Using MACE-MPA-0 in MACE, we calculated the change in volume per atom, substitution energy and distance to the site's neighbours of 7 arsenic-doped crystals that contain tellurium, which the table below summarizes.

```json
[
  {"crystal": "AuGe2SbTe5", "crystal structure": "P3m1", "defect": "As-doped, cell of 36 atoms", "change in volume (%)": -1.32, "substitution energy (eV)": 0.6, "mean distance to neighbours (Å)": 2.802},
  {"crystal": "Sn2TeS3", "crystal structure": "R-3m", "defect": "As-doped, cell of 24 atoms", "change in volume (%)": 0.46, "substitution energy (eV)": 1.2, "mean distance to neighbours (Å)": 2.741},
  {"crystal": "ZnHg2Te3", "crystal structure": "Cm", "defect": "As-doped, cell of 24 atoms", "change in volume (%)": -2.14, "substitution energy (eV)": 0.7, "mean distance to neighbours (Å)": 2.596},
  {"crystal": "Mg4TeSe3", "crystal structure": "P-43m", "defect": "As-doped, cell of 32 atoms", "change in volume (%)": 1.46, "substitution energy (eV)": 1.8, "mean distance to neighbours (Å)": 2.540},
  {"crystal": "MgHgTe2", "crystal structure": "I-42d", "defect": "As-doped, cell of 40 atoms", "change in volume (%)": -1.18, "substitution energy (eV)": 1.0, "mean distance to neighbours (Å)": 2.599},
  {"crystal": "Ga2Ag2Te3S", "crystal structure": "C2", "defect": "As-doped, cell of 32 atoms", "change in volume (%)": -1.44, "substitution energy (eV)": 0.8, "mean distance to neighbours (Å)": 2.550},
  {"crystal": "Mg3TeSeS", "crystal structure": "Imm2", "defect": "As-doped, cell of 30 atoms", "change in volume (%)": 2.11, "substitution energy (eV)": 2.1, "mean distance to neighbours (Å)": 2.551}
]
```

Crystals with a larger change in volume per atom tend to have a higher substitution energy as well. The trend does not hold for As-doped AuGe2SbTe5 and As-doped ZnHg2Te3. Although the change in volume per atom of As-doped AuGe2SbTe5 is larger (-1.32 % compared with -2.14 %), its substitution energy is lower, at 0.6 eV against 0.7 eV.

Each defect is neutral, and its energy refers to exchange of atoms with the pure elements.